Set out below are the elastic constant C13 and mean nearest-neighbour distance of 10 crystals of space group R3m. Every value was calculated with MACE, using MACE-MPA-0.

```
crystal       C13 (GPa)  mean nearest-neighbour distance (Å)
AlGaIn2Sb4           25                                 2.74
RbYb2TlSe2S2         22                                 2.88
HfTiAl4C5           106                                 2.06
V2Ga2Fe3Co          100                                 2.48
KScPBr               22                                 2.87
HfGe2Sn              50                                 2.64
ZrHf4PC4            146                                 2.34
GeSb7                25                                 2.86
Zr3Ta4C7            206                                 2.26
Si4Ge5Pb             43                                 2.45
```

The mean nearest-neighbour distance ranges from 2.06 Å for HfTiAl4C5 to 2.88 Å for RbYb2TlSe2S2. The elastic constant C13 and the mean nearest-neighbour distance broadly move in opposite directions: where the one is higher, the other is usually smaller. Compare V2Ga2Fe3Co with Si4Ge5Pb. With 100 GPa against 43 GPa, V2Ga2Fe3Co has a higher elastic constant C13, yet its mean nearest-neighbour distance of 2.48 Å is larger than the 2.45 Å of Si4Ge5Pb.